Calculated formation energy and volume per atom of crystals that contain phosphorus

Below we give the formation energy and volume per atom for 9 crystals that contain phosphorus, as calculated with PBEsol in the unnamed plane-wave code. Unlike the other columns, the mean atomic mass is not a calculated result. It follows from the formula alone.

| crystal | structure | formation energy (eV/atom) | volume per atom (Å³) | mean atomic mass (u) |
|---|---|---|---|---|
| Cd3P2 | Ia-3 | −0.02 | 23.056 | 80 |
| BaZn2P2 | I4/mmm | −0.70 | 20.390 | 66 |
| CdSiAsP | I2_12_12_1 | −0.15 | 22.221 | 62 |
| ZrVP | Pnma | −1.21 | 14.893 | 58 |
| Ga6AsP5 | P3m1 | −0.39 | 20.509 | 54 |
| InPS2 | P-6m2 | 0.09 | 19.554 | 52 |
| Cr3P | I-42m | −0.41 | 11.113 | 47 |
| ScPS2 | C2/c | −0.93 | 18.959 | 35 |
| GaB4AsP4 | R3m | −0.20 | 13.440 | 31 |

The largest volume per atom belongs to Cd3P2 (23.056 Å³) and the smallest volume per atom to Cr3P (11.113 Å³). A higher mean atomic mass mostly goes with a larger volume per atom in this set. ZrVP and InPS2 illustrate a departure: the mean atomic mass is 58 u for ZrVP and 52 u for InPS2, but the volume per atom of ZrVP (14.893 Å³) is smaller than that of InPS2 (19.554 Å³).